Change in volume per atom and distance to the site's neighbours of point defects in crystals that contain antimony

The table contains 6 point defects in crystals that contain antimony. For each crystal it shows the change in volume per atom and distance to the site's neighbours, calculated with SevenNet-l3i5 in SevenNet.

```
crystal	crystal structure	defect	change in volume (%)	mean distance to neighbours (Å)
TaNb5Sb6	Cm	16.7% Si	-3.473	2.598
AlInSbAs	P3m1	Pb-doped, cell of 36 atoms	0.834	2.861
MnPtSb	half-Heusler	12.5% Zn	0.318	2.740
In3Sb2As	Imm2	10% S, −0.75% biaxial strain in the (100) plane	-0.922	2.697
Al4SbP3	Cm	Pb-doped, cell of 32 atoms	2.356	2.736
AlGa3Sb4	P-43m	6.25% Ge	-1.734	2.504
```

The change in volume per atom is largest for Pb-doped Al4SbP3, at 2.356 %, and smallest for TaNb5Sb6 with 16.7% Si, at -3.473 %. In general, the distance to the site's neighbours is larger where the change in volume per atom is larger, although there are exceptions. Compare Pb-doped Al4SbP3 and Pb-doped AlInSbAs. Pb-doped Al4SbP3 has the larger change in volume per atom, 2.356 % against 0.834 %. Its distance to the site's neighbours, however, is smaller: 2.736 Å against 2.861 Å.